The table lists the band gaps of 6 crystals of space group P-42m, which we calculate with revTPSS in VASP 6.6.1. The crystal structures stem from an earlier relaxation with PBE. The mean atomic mass does not come from the calculations. It follows from the formula.

```json
[
  {"crystal": "MgZn5Bi4", "mean atomic mass (u)": 118.71, "band gap (eV)": 0.000},
  {"crystal": "MgZn5As4", "mean atomic mass (u)": 65.09, "band gap (eV)": 0.000},
  {"crystal": "Zr2HfGeSe8", "mean atomic mass (u)": 88.78, "band gap (eV)": 0.254},
  {"crystal": "Hf2TiSnO8", "mean atomic mass (u)": 54.30, "band gap (eV)": 3.325},
  {"crystal": "ZrHf2TiO8", "mean atomic mass (u)": 52.01, "band gap (eV)": 3.514},
  {"crystal": "Zr2HfGeO8", "mean atomic mass (u)": 46.80, "band gap (eV)": 3.894}
]
```

- Grouping the 3 crystals that contain oxygen gives a mean band gap of 3.578 eV. Outside this group the mean is 0.085 eV.
- Sorting by band gap, we find that the mean atomic mass mostly falls as the band gap rises.
- Zr2HfGeSe8 departs from this tendency. Its band gap is larger than that of MgZn5As4 (0.254 eV against 0.000 eV), but its mean atomic mass is higher (88.78 u against 65.09 u).